Here are 7 crystals of three elements. The columns show maximum zone-centre phonon frequency without LO shift and minimum optical phonon frequency. These are calculated values. The method is PET-OMAD-S, and the program is UPET. One column is not computed: the mean atomic mass. It is taken from the formula.

| crystal | structure | max. phonon at Γ, no LO shift (cm⁻¹) | mean atomic mass (u) | min. optical phonon at Γ (cm⁻¹) |
|---|---|---|---|---|
| Hf2SiN4 | Pm | 940.99 | 63.0 | −66 |
| TiAlC2 | P4/mmm | 657.03 | 24.7 | 146 |
| NbAl6W | Cmmm | 403.64 | 54.8 | −59 |
| Li2InIr | F-43m | 385.29 | 80.2 | 151 |
| LiCuBr2 | Pmn2_1 | 334.29 | 57.6 | 32 |
| In3Sb2As | Imm2 | 208.06 | 110.5 | 43 |
| LaCuAs2 | P4/nmm | 200.33 | 88.1 | −86 |

A higher maximum zone-centre phonon frequency without LO shift mostly goes with a lower mean atomic mass. The link is not strict. An exception is Hf2SiN4 compared with NbAl6W. Its maximum zone-centre phonon frequency without LO shift is higher: 940.99 cm⁻¹ versus 403.64 cm⁻¹. Its mean atomic mass is higher: 63.0 u versus 54.8 u.

This table has a convention worth knowing. Imaginary frequencies appear as negative values. When one shows up, the structure is not stable in this form.